## Substitution energy, distance to the site's neighbours and change in volume per atom of point defects in crystals that contain bismuth

HSE06 calculations in the unnamed code supplied the substitution energy, distance to the site's neighbours and change in volume per atom of the 11 point defects in crystals that contain bismuth in the following table.

```
crystal    crystal structure                      defect  substitution energy (eV)  mean distance to neighbours (Å)  change in volume (%)
La2BiO2               I4/mmm  Mo-doped, cell of 25 atoms                      3.99                             3.84                  3.32
Ag4SnBi                F-43m  Sb-doped, cell of 24 atoms                      0.22                             3.33                 -0.55
SrBi2O6                P-31m  Se-doped, cell of 27 atoms                      2.23                             2.61                  4.70
BaBiO3                   R-3   P-doped, cell of 30 atoms                      4.99                             2.55                  3.40
Pt2Bi2O7               Fd-3m  As-doped, cell of 44 atoms                      0.25                             2.49                  0.03
Hf4BiAsP2              P-6m2  Ta-doped, cell of 32 atoms                      1.29                             2.48                 -0.68
BaBBiS4                  P-1  In-doped, cell of 42 atoms                      1.07                             2.44                  2.85
Zn2BiSbO6                R-3   F-doped, cell of 30 atoms                      0.33                             2.25                  3.23
BiVO4               I4_1/amd   S-doped, cell of 36 atoms                      2.94                             2.13                  6.81
Bi2SeO2               I4/mmm  Mo-doped, cell of 25 atoms                      0.38                             2.13                  1.06
BiFeO3                   R3c  Cr-doped, cell of 40 atoms                     -1.48                             2.10                 -2.95
```

No crystal in the table exceeds P-doped BaBiO3 in substitution energy (4.99 eV), and none falls below Cr-doped BiFeO3 (-1.48 eV). Sorting the table by substitution energy shows the change in volume per atom increasing for the most part. An exception is Ta-doped Hf4BiAsP2: its substitution energy is higher than that of F-doped Zn2BiSbO6 (1.29 eV against 0.33 eV), yet its change in volume per atom is smaller (-0.68 % against 3.23 %).